### Computed mean nearest-neighbour distance and surface energy of films that contain magnesium

The table lists mean nearest-neighbour distance and surface energy for 12 films that contain magnesium, all calculated with PET-OMat-S+D3(BJ) in UPET.

| crystal | crystal structure | film | mean nearest-neighbour distance (Å) | surface energy (J/m²) |
|---|---|---|---|---|
| MgZn2Cd2Te5(11-20) | R3m | 4.5 Å | 2.663 | 0.4 |
| MgO(001) | rock salt | 4.2 Å | 2.106 | 1.3 |
| LiMgN(101) | P4_2/mmc | 8.6 Å | 2.074 | 1.2 |
| Mg5ZnO6(100) | C2/m | 9.0 Å | 2.048 | 2.6 |
| MgZn2S3(11-20) | R3m | 7.7 Å | 2.306 | 0.7 |
| MgSiN2(11-20) | P3m1 | 7.7 Å | 1.773 | 1.4 |
| Mg4TeSe3(010) | Cm | 4.3 Å | 2.546 | 0.5 |
| CaMgSi(010) | Pnma | 8.8 Å | 2.755 | 1.2 |
| MgZnSe2(11-20) | P3m1 | 8.2 Å | 2.451 | 0.5 |
| MgSiO3(100) | C2/m | 15.5 Å | 1.779 | 1.3 |
| Mg2Zn3SnSe3S3(10-10) | P31m | 18.1 Å | 2.422 | 0.4 |
| MgSn2O3(010) | P2_1/m | 8.0 Å | 2.081 | 0.9 |

A mean surface energy of 0.5 J/m² was found for the 3 crystals that contain selenium, and of 1.2 J/m² for the others. On the whole, a higher surface energy went with a smaller mean nearest-neighbour distance in this table. CaMgSi(010) and Mg2Zn3SnSe3S3(10-10) did not fit the tendency. CaMgSi(010) had the higher surface energy, 1.2 J/m² against 0.4 J/m², and still the larger mean nearest-neighbour distance, 2.755 Å against 2.422 Å.